Point defects in crystals that contain zinc: maximum gap near the Fermi level, distance to the site's neighbours and change in volume per atom

I calculated the maximum gap near the Fermi level, distance to the site's neighbours and change in volume per atom for 17 point defects in crystals that contain zinc with PBEsol, using the unnamed plane-wave code, and list the results below.

```json
[
  {"crystal": "ZnAg2SnS4", "crystal structure": "I-42m", "defect": "Ge-doped, cell of 32 atoms", "max. gap near the Fermi level (eV)": 0.206, "mean distance to neighbours (Å)": 2.264, "change in volume (%)": -1.57},
  {"crystal": "ZnO", "crystal structure": "R3m", "defect": "6.67% In", "max. gap near the Fermi level (eV)": 0.212, "mean distance to neighbours (Å)": 2.093, "change in volume (%)": 2.79},
  {"crystal": "ZnCd5Hg2Se8", "crystal structure": "Cm", "defect": "12.5% I", "max. gap near the Fermi level (eV)": 0.260, "mean distance to neighbours (Å)": 3.039, "change in volume (%)": 5.31},
  {"crystal": "Ba3ZnN2O", "crystal structure": "P4/mmm", "defect": "P-doped, cell of 28 atoms", "max. gap near the Fermi level (eV)": 0.632, "mean distance to neighbours (Å)": 2.107, "change in volume (%)": 3.93},
  {"crystal": "Zn3GaInO6", "crystal structure": "R3m", "defect": "Sn-doped, cell of 44 atoms", "max. gap near the Fermi level (eV)": 0.734, "mean distance to neighbours (Å)": 2.121, "change in volume (%)": 0.53},
  {"crystal": "ZnSnP2", "crystal structure": "I-42d", "defect": "Ge-doped, cell of 40 atoms", "max. gap near the Fermi level (eV)": 0.845, "mean distance to neighbours (Å)": 2.359, "change in volume (%)": -1.20},
  {"crystal": "Zn2CuAs2O8", "crystal structure": "P-1", "defect": "Ge-doped, cell of 26 atoms", "max. gap near the Fermi level (eV)": 1.111, "mean distance to neighbours (Å)": 1.771, "change in volume (%)": -1.02},
  {"crystal": "ZnTe", "crystal structure": "zinc blende", "defect": "C-doped, cell of 32 atoms", "max. gap near the Fermi level (eV)": 1.181, "mean distance to neighbours (Å)": 2.413, "change in volume (%)": -1.69},
  {"crystal": "Zn2SeS", "crystal structure": "P3m1", "defect": "Al-doped, cell of 32 atoms", "max. gap near the Fermi level (eV)": 1.333, "mean distance to neighbours (Å)": 2.355, "change in volume (%)": 1.15},
  {"crystal": "BaZn2O3", "crystal structure": "Immm", "defect": "5.56% In", "max. gap near the Fermi level (eV)": 1.362, "mean distance to neighbours (Å)": 2.135, "change in volume (%)": 1.77},
  {"crystal": "ZnS", "crystal structure": "wurtzite", "defect": "12.5% Te", "max. gap near the Fermi level (eV)": 1.517, "mean distance to neighbours (Å)": 2.537, "change in volume (%)": 5.13},
  {"crystal": "ZnSnO3", "crystal structure": "R-3", "defect": "Nb-doped, cell of 40 atoms", "max. gap near the Fermi level (eV)": 1.580, "mean distance to neighbours (Å)": 2.014, "change in volume (%)": 0.73},
  {"crystal": "Mg3Zn2O5", "crystal structure": "I4/mmm", "defect": "Bi-doped, cell of 50 atoms", "max. gap near the Fermi level (eV)": 1.694, "mean distance to neighbours (Å)": 2.313, "change in volume (%)": 4.87},
  {"crystal": "MgZnO2", "crystal structure": "Cm", "defect": "La-doped, cell of 32 atoms", "max. gap near the Fermi level (eV)": 1.744, "mean distance to neighbours (Å)": 2.251, "change in volume (%)": 4.87},
  {"crystal": "Zn3Al2Se6", "crystal structure": "R3", "defect": "Cd-doped, cell of 44 atoms", "max. gap near the Fermi level (eV)": 1.752, "mean distance to neighbours (Å)": 2.612, "change in volume (%)": 0.14},
  {"crystal": "ZnSiO3", "crystal structure": "R-3", "defect": "Au-doped, cell of 40 atoms", "max. gap near the Fermi level (eV)": 1.786, "mean distance to neighbours (Å)": 2.141, "change in volume (%)": 2.58},
  {"crystal": "TiZnO3", "crystal structure": "R-3", "defect": "V-doped, cell of 40 atoms", "max. gap near the Fermi level (eV)": 2.358, "mean distance to neighbours (Å)": 1.941, "change in volume (%)": -0.37}
]
```

V-doped TiZnO3 has the largest maximum gap near the Fermi level in the table, at 2.358 eV, and Ge-doped ZnAg2SnS4 the smallest, at 0.206 eV. The maximum gap near the Fermi level and the change in volume per atom do not follow each other in any clear way here.